The volume per atom, transverse speed of sound, elastic constant C12 and formation energy reported here for 11 crystals that contain phosphorus are calculated values. I obtained them with r2SCAN, as implemented in GPAW, and list them in the table. These calculations leave open whether each crystal can be made. Some of the structures exist only on paper.

| crystal | volume per atom (Å³) | transverse speed of sound (km/s) | C12 (GPa) | formation energy (eV/atom) |
|---|---|---|---|---|
| NbFeP (half-Heusler) | 14.140 | 4.05 | 139 | -0.628 |
| NbP (I4_1md) | 15.965 | 4.20 | 152 | -1.115 |
| AlP (NiAs type) | 16.050 | 4.26 | 74 | -0.438 |
| ZnGeP2 (I-42d) | 19.886 | 3.65 | 58 | -0.298 |
| ZnBeGeSnP4 (I-4) | 19.964 | 3.66 | 56 | -0.283 |
| GaP (zinc blende) | 20.563 | 3.71 | 64 | -0.508 |
| CdGeP2 (I-42d) | 22.475 | 2.93 | 55 | -0.173 |
| GaInP2 (P-4m2) | 23.023 | 3.11 | 31 | -0.422 |
| Al4SbAsP2 (P-42m) | 23.177 | 3.66 | 56 | -0.551 |
| AlInAsP (P3m1) | 24.307 | 2.98 | 49 | -0.499 |
| CdSnP2 (I-42d) | 25.429 | 2.58 | 51 | -0.186 |

The elastic constant C12 ranges from 31 GPa for GaInP2 to 152 GPa for NbP. The elastic constant C12 and the volume per atom broadly run against each other in this table. A higher elastic constant C12 usually comes with a smaller volume per atom. The trend breaks down for CdSnP2 relative to GaInP2. Its elastic constant C12 is higher, at 51 GPa against 31 GPa, but its volume per atom is larger, at 25.429 Å³ against 23.023 Å³.